Computed isotopically pure lattice thermal conductivity at 300 K and linear thermal expansion coefficient at 300 K for crystals of space group P3m1 that contain sulfur

Each of the 6 crystals of space group P3m1 that contain sulfur below is given with its isotopically pure lattice thermal conductivity at 300 K and linear thermal expansion coefficient at 300 K. These were calculated with PET-OMAD-S in UPET 0.3.1.

```
crystal  lattice thermal conductivity at 300 K, single isotopes (W/(m K))  linear thermal expansion at 300 K (×10⁻⁶/K)
Cd2HgS3                                                                 2                                          2.4
CdZnS2                                                                  7                                          5.4
MgCdSeS                                                                 8                                          3.9
MgCd2S3                                                                10                                          4.1
MgZn2S3                                                                18                                          5.6
ZnBeS2                                                                 35                                          5.9
```

ZnBeS2 has the largest linear thermal expansion coefficient at 300 K in the table, 5.9 ×10⁻⁶/K. Cd2HgS3 has the smallest linear thermal expansion coefficient at 300 K, 2.4 ×10⁻⁶/K. Most pairs of crystals follow one pattern. The one with the higher isotopically pure lattice thermal conductivity at 300 K also has the larger linear thermal expansion coefficient at 300 K.

Compare MgCdSeS and CdZnS2. The isotopically pure lattice thermal conductivity at 300 K is higher for MgCdSeS (8 W/(m K)) than for CdZnS2 (7 W/(m K)). The linear thermal expansion coefficient at 300 K is smaller for MgCdSeS (3.9 ×10⁻⁶/K) than for CdZnS2 (5.4 ×10⁻⁶/K). The table can be split by whether the crystals contain zinc. The 3 that do have a mean linear thermal expansion coefficient at 300 K of 5.6 ×10⁻⁶/K. The others have a mean of 3.5 ×10⁻⁶/K.